# Table of density and volume per atom for crystals that contain ruthenium

The table lists density and volume per atom for 10 crystals that contain ruthenium, calculated with PET-OMat-S in UPET 0.3.1. The column of mean atomic mass needs no calculation, since the formula fixes it.

```
crystal	structure	density (g/cm³)	mean atomic mass (u)	volume per atom (Å³)
Fe2NiRuB2	Fmm2	8.4	48.8	9.65
FeCoRuGe	P3m1	9.4	72.1	12.73
CoRhRu	P3m1	11.2	87.6	13.00
NiRuSiGe	P2_1	8.3	65.1	13.03
GaRu2P	P2_1	9.0	75.7	13.95
GaRu3	P6_3/mmc	11.0	93.2	14.02
NbAlCoRu	P4mm	8.2	70.0	14.13
RuW	P4/mmm	15.7	142.5	15.02
Ti2Nb2CoRu3	Fmmm	8.8	80.5	15.15
Gd2Fe3Ru3Si4	P2/m	8.1	74.8	15.30
```

With 15.7 g/cm³, RuW tops the table in density. At the bottom is Gd2Fe3Ru3Si4, with 8.1 g/cm³. A higher density mostly goes with a higher mean atomic mass. An exception: Fe2NiRuB2 has the higher density (8.4 g/cm³ against 8.1 g/cm³ for Gd2Fe3Ru3Si4) but a lower mean atomic mass (48.8 u against 74.8 u). Gd2Fe3Ru3Si4 is less dense than Fe2NiRuB2 although its atoms are heavier, because they take up more room: a volume per atom of 15.30 Å³ against 9.65 Å³.

Such calculations do not establish that each crystal can be made, and some of them exist only on paper.